Below are 13 crystals that contain vanadium with their elastic constant C11 and elastic constant C13. The values come from PBE calculations in GPAW.

| crystal | structure | C11 (GPa) | C13 (GPa) |
|---|---|---|---|
| VPO4 | I-4 | 32.78 | 12.6 |
| CaV2As2 | P-3m1 | 136.57 | 46.3 |
| VAl3 | I4/mmm | 226.27 | 47.4 |
| VGaC2 | P6_3mc | 262.13 | 92.0 |
| VAlC2 | P3m1 | 296.18 | 92.7 |
| V2SiC | P4/mmm | 326.84 | 79.2 |
| NbVC | P3m1 | 406.72 | 114.9 |
| ZrVC2 | P4/mmm | 463.17 | 105.0 |
| TiVC2 | P4/mmm | 534.00 | 119.6 |
| NbVC2 | P4/mmm | 559.46 | 119.2 |
| VMoC2 | P4/mmm | 570.48 | 148.1 |
| Ta2VC3 | P-3m1 | 575.56 | 200.3 |
| VB2 | P6/mmm | 676.64 | 128.0 |

Where the elastic constant C13 is higher, the elastic constant C11 is mostly higher too. Compare VGaC2 with V2SiC: the elastic constant C13 is 92.0 GPa and 79.2 GPa respectively, so VGaC2 has the higher elastic constant C13, yet its elastic constant C11 is lower (262.13 GPa against 326.84 GPa).